Values of distance to the site's neighbours, change in volume per atom and density of states near the Fermi level in point defects in crystals that contain carbon

The table below lists the distance to the site's neighbours, change in volume per atom and density of states near the Fermi level of 10 point defects in crystals that contain carbon, all calculated with PBEsol in VASP 6.6.1.

```
crystal    crystal structure                      defect  mean distance to neighbours (Å)  change in volume (%)  DOS within 0.4 eV of the Fermi level (states/eV per atom)
Si2GeC                    Cm                    8.33% Ga                            2.069                  0.54                                                        0.1
WSiC2                   P3m1                     16.7% B                            1.779                 -2.81                                                        0.3
Lu6ZnSnC2             P4/mmm   B-doped, cell of 30 atoms                            2.387                  1.39                                                        0.5
Ti5Al2C3                R-3m                    16.7% Pb                            2.995                  1.38                                                        0.3
Ti2CN                   R-3m   B-doped, cell of 28 atoms                            2.160                  0.79                                                        0.3
Zr2CS               P6_3/mmc                      25% Hf                            2.271                 -1.01                                                        0.2
Ti8C5                   R-3m  Se-doped, cell of 26 atoms                            2.434                  6.76                                                        0.5
Ti4WC5                  R-3m                    8.33% Ag                            2.266                  1.27                                                        0.3
TaWCN                   Pmm2  Se-doped, cell of 32 atoms                            2.372                  3.53                                                        0.1
Ti3CN2                 P-3m1  Hf-doped, cell of 24 atoms                            2.186                  2.14                                                        0.4
```

Ti5Al2C3 with 16.7% Pb has the largest distance to the site's neighbours in the table, at 2.995 Å. The smallest distance to the site's neighbours belongs to WSiC2 with 16.7% B, at 1.779 Å. There is a tendency for a larger distance to the site's neighbours to go with a larger change in volume per atom. It is a tendency, not a strict rule. Compare Ti5Al2C3 with 16.7% Pb with Se-doped TaWCN: the distance to the site's neighbours is 2.995 Å for Ti5Al2C3 with 16.7% Pb and 2.372 Å for Se-doped TaWCN, so Ti5Al2C3 with 16.7% Pb has the larger distance to the site's neighbours. Even so, its change in volume per atom of 1.38 % is smaller than the 3.53 % of Se-doped TaWCN. With a distance to the site's neighbours of 2.387 Å, B-doped Lu6ZnSnC2 is very close to Se-doped Ti8C5 at 2.434 Å. Even so, the change in volume per atom of B-doped Lu6ZnSnC2 is 1.39 %, clearly apart from the 6.76 % of Se-doped Ti8C5.